Calculated density, band gap and volume per atom of crystals that contain phosphorus

For 11 crystals that contain phosphorus, the density, band gap and volume per atom were computed with PBE+D3(BJ) in CP2K, and the results appear in the table.

\begin{tabular}{lrrr}
\hline
crystal & density (g/cm³) & band gap (eV) & volume per atom (Å³) \\
\hline
Zn3Pb2P2O2 (I4/mmm) & 7.8 & 0.0 & 16.70 \\
Sr2SnBiP2 (P4mm) & 5.4 & 0.0 & 29.19 \\
P2Te3 (P2\_1/c) & 5.1 & 0.0 & 28.69 \\
Al2Ga3As4P (R3m) & 4.4 & 0.9 & 22.44 \\
GaP (R-3m) & 4.1 & 0.8 & 20.41 \\
AlSb2P3 (I-4m2) & 4.0 & 0.0 & 25.06 \\
P2Se3 (P2\_1/c) & 4.0 & 0.6 & 24.74 \\
BP (WC type) & 3.5 & 0.0 & 10.01 \\
Al2GaAsP2 (P3m1) & 3.4 & 1.2 & 21.16 \\
Al3GaP4 (P-43m) & 2.8 & 1.7 & 20.32 \\
P2S3 (P2\_1/c) & 2.4 & 1.4 & 21.76 \\
\hline
\end{tabular}

The highest density belonged to Zn3Pb2P2O2 (7.8 g/cm³), the lowest to P2S3 (2.4 g/cm³). Broadly, the crystals with the larger band gaps were those with the lower densities. One exception was Al2Ga3As4P compared with BP. Its band gap was larger, at 0.9 eV versus 0.0 eV, but its density, at 4.4 g/cm³, was higher than the 3.5 g/cm³ of BP. Along the series P2S3 2.4 g/cm³, P2Se3 4.0 g/cm³, P2Te3 5.1 g/cm³, in which one element moved down a group of the periodic table, the density rose at every step.